The table lists the band gap and ionisation energy of 15 sheets that contain sulfur, calculated with r2SCAN in VASP.

```
crystal	band gap (eV)	ionisation energy (eV)
TiSn2S6	0.82	7.077
HfSnS4	0.72	6.934
ZrHf3S8	1.61	6.746
HfPt2SnS8	1.28	6.562
PbPS3	2.46	6.316
Pt2SnSe4S2	1.93	6.262
Ga8Se5S3	2.57	6.188
Hf4TeS7	1.09	6.115
In3TeSeS	1.87	6.040
NbS2Br2	1.90	5.896
Sc6Te4Se4S	0.82	5.766
NbS2I2	1.75	5.759
Sc2Sn2S5	0.32	5.752
Zr2TeSeS2	0.27	5.581
Mo2TeSe2S	1.46	5.408
```

The ionisation energy ranges from 5.408 eV for Mo2TeSe2S to 7.077 eV for TiSn2S6. No consistent trend links the band gap to the ionisation energy here.